## Table of density of states near the Fermi level and surface energy for films with (11-20) faces

The table below lists the density of states near the Fermi level and surface energy of 11 films with (11-20) faces, as calculated with AM05 in SIESTA.

| crystal | crystal structure | film | DOS within 0.2 eV of the Fermi level (states/eV per atom) | surface energy (J/m²) |
|---|---|---|---|---|
| LiVO2(11-20) | R-3m | 6.9 Å | 0.5 | 1.6 |
| Na3N(11-20) | P6/mmm | 4.4 Å | 0.3 | 0.2 |
| CaMg(11-20) | R-3m | 11.1 Å | 1.0 | 0.7 |
| AlCoRh(11-20) | P3m1 | 6.7 Å | 1.1 | 2.4 |
| RbLi4La(11-20) | P6/mmm | 7.8 Å | 0.7 | 0.4 |
| TiRh(11-20) | R-3m | 7.3 Å | 1.2 | 2.2 |
| NiRu2(11-20) | P-3m1 | 6.6 Å | 1.4 | 3.1 |
| InCu2Sb(11-20) | P-6m2 | 10.5 Å | 0.4 | 1.0 |
| Cd2NF(11-20) | R-3m | 5.2 Å | 0.5 | 1.2 |
| SbAs(11-20) | R3m | 4.0 Å | 0.2 | 0.3 |
| ZrHf(11-20) | WC type | 4.8 Å | 1.3 | 2.0 |

As the surface energy increases, the density of states near the Fermi level mostly increases too. Compare LiVO2(11-20) with CaMg(11-20). The surface energy is higher for LiVO2(11-20) (1.6 J/m², against 0.7 J/m²), while the density of states near the Fermi level of LiVO2(11-20) is lower (0.5 states/eV per atom, against 1.0 states/eV per atom). The surface energy is highest for NiRu2(11-20), at 3.1 J/m², and lowest for Na3N(11-20), at 0.2 J/m².